Crystals that contain niobium: densities of states near the Fermi level

Here are 13 crystals that contain niobium. We calculated their densities of states near the Fermi level with PBE, using CP2K. Structures first, then these numbers. The structures were relaxed with rev-vdW-DF2. The mean atomic mass isn't a calculated result. It follows straight from the formula.

```
crystal	structure	mean atomic mass (u)	DOS within 0.2 eV of the Fermi level (states/eV per atom)
NbSi3Ge2C2	P3m1	43.31	0.373
NbVSe4	P-6m2	76.62	0.611
NbPF	P-6m2	47.63	0.415
NbSbBr	P-6m2	98.19	0.677
NbWP2Cl2	P-6m2	68.27	0.548
NbPtTe2Se2	P3m1	116.85	0.500
NbBiCl	P3m1	112.45	0.564
Nb4Se3	R-3m	86.93	0.812
NbTe2	P6_3/mmc	116.04	0.986
NbReTe4	P-6m2	131.59	0.811
NbWSe2S2	P3m1	83.13	0.469
NbWSe4	Cm	98.77	0.500
NbMoSeS3	P3m1	60.67	0.461
```

Which crystal has the highest density of states near the Fermi level? That's NbTe2, at 0.986 states/eV per atom. The lowest belongs to NbSi3Ge2C2, at 0.373 states/eV per atom. Now compare the density of states near the Fermi level with the mean atomic mass. A higher density of states near the Fermi level mostly comes with a higher mean atomic mass. The trend isn't perfect. Compare Nb4Se3 with NbPtTe2Se2. Density of states near the Fermi level: 0.812 states/eV per atom and 0.500 states/eV per atom. Mean atomic mass: 86.93 u and 116.85 u. So Nb4Se3 has the higher density of states near the Fermi level, but its mean atomic mass is lower. Put NbVSe4 and NbWSe4 side by side as well. Density of states near the Fermi level: 0.611 states/eV per atom for NbVSe4, 0.500 states/eV per atom for NbWSe4. So NbVSe4 is the one with the higher density of states near the Fermi level. Mean atomic mass: 76.62 u for NbVSe4, 98.77 u for NbWSe4. Here the mean atomic mass of NbVSe4 is the lower one.